This table contains 15 crystals of space group F-43m. Their longitudinal speed of sound, transverse speed of sound, shear modulus and formation energy were not taken from experiment but calculated with SevenNet-l3i5 in SevenNet.

| crystal | longitudinal speed of sound (km/s) | transverse speed of sound (km/s) | shear modulus (GPa) | formation energy (eV/atom) |
|---|---|---|---|---|
| CsKSiF6 | 2.65 | 1.2 | 4.89 | -3.18 |
| In5CuSe8 | 3.53 | 1.5 | 13.65 | -0.47 |
| MoTeBr | 3.18 | 1.6 | 15.63 | -0.41 |
| NbMnInCo | 4.45 | 1.7 | 26.33 | -0.07 |
| SrTiGaIr | 4.18 | 1.9 | 31.84 | -0.09 |
| HfTaW4 | 4.43 | 2.0 | 66.21 | -0.09 |
| Mn4ZnCdS8 | 4.84 | 2.0 | 17.64 | -0.58 |
| MgZnRh4O8 | 5.72 | 2.3 | 33.24 | -1.07 |
| MgZnAl4Se8 | 4.83 | 2.5 | 26.84 | -0.88 |
| SnSiO4 | 7.02 | 2.9 | 21.03 | -1.98 |
| TaCo4Mo | 5.54 | 2.9 | 94.14 | -0.19 |
| ZnGa4CdO8 | 6.28 | 3.1 | 57.25 | -1.69 |
| TiSiO4 | 8.63 | 3.6 | 24.26 | -2.90 |
| BaSrTiNbO6 | 6.80 | 3.7 | 80.24 | -2.94 |
| ZnAl4CdO8 | 7.72 | 4.0 | 74.85 | -2.52 |

The transverse speed of sound ranges from 1.2 km/s for CsKSiF6 to 4.0 km/s for ZnAl4CdO8. For most crystals in the table, a higher longitudinal speed of sound is accompanied by a higher transverse speed of sound. Against this tendency, the transverse speed of sound of SnSiO4 (2.9 km/s) is lower than that of ZnGa4CdO8 (3.1 km/s), even though the longitudinal speed of sound of SnSiO4 (7.02 km/s) is higher than that of ZnGa4CdO8 (6.28 km/s).